This page gathers maximum atomic spin moment and formation energy for 10 crystals that contain iron. None of these numbers are measured. They come from PBE calculations run in VASP 6.6.1. We list the mean atomic mass for reference. It is obtained from the formula alone.

\begin{tabular}{lrrrr}
\hline
crystal & structure & max. spin moment of an atom (μB) & mean atomic mass (u) & formation energy (eV/atom) \\
\hline
Nb3Ga6Fe2 & Pmmn & 2.06 & 73.52 & -0.25 \\
Fe4Ni3Pt & C2/m & 2.73 & 74.32 & -0.11 \\
Ti4Fe6CoGe6 & Im-3m & 1.11 & 60.07 & -0.41 \\
V4Fe4Si7 & I4/mmm & 0.89 & 41.58 & -0.48 \\
FeNi3 & Pmmn & 2.81 & 57.98 & -0.07 \\
Nb3Fe3Si5Ge & Immm & 0.00 & 54.94 & -0.54 \\
Fe7CoN2 & P4/mmm & 2.94 & 47.79 & -0.03 \\
Fe2NiB3 & Cmcm & 0.77 & 33.80 & -0.34 \\
FeBiSb & P2\_1/c & 1.31 & 128.86 & 0.12 \\
La2CdFe2 & Pbam & 2.02 & 100.38 & 0.00 \\
\hline
\end{tabular}

Crystals with a larger maximum atomic spin moment tend to have a higher formation energy as well, though not in every case. An example that breaks the pattern: Fe4Ni3Pt (maximum atomic spin moment 2.73 μB, formation energy -0.11 eV/atom) and FeBiSb (maximum atomic spin moment 1.31 μB, formation energy 0.12 eV/atom). Although the maximum atomic spin moment of Fe4Ni3Pt is larger, its formation energy is lower. Fe7CoN2 comes out on top in maximum atomic spin moment, at 2.94 μB, while Nb3Fe3Si5Ge sits at the bottom with 0.00 μB.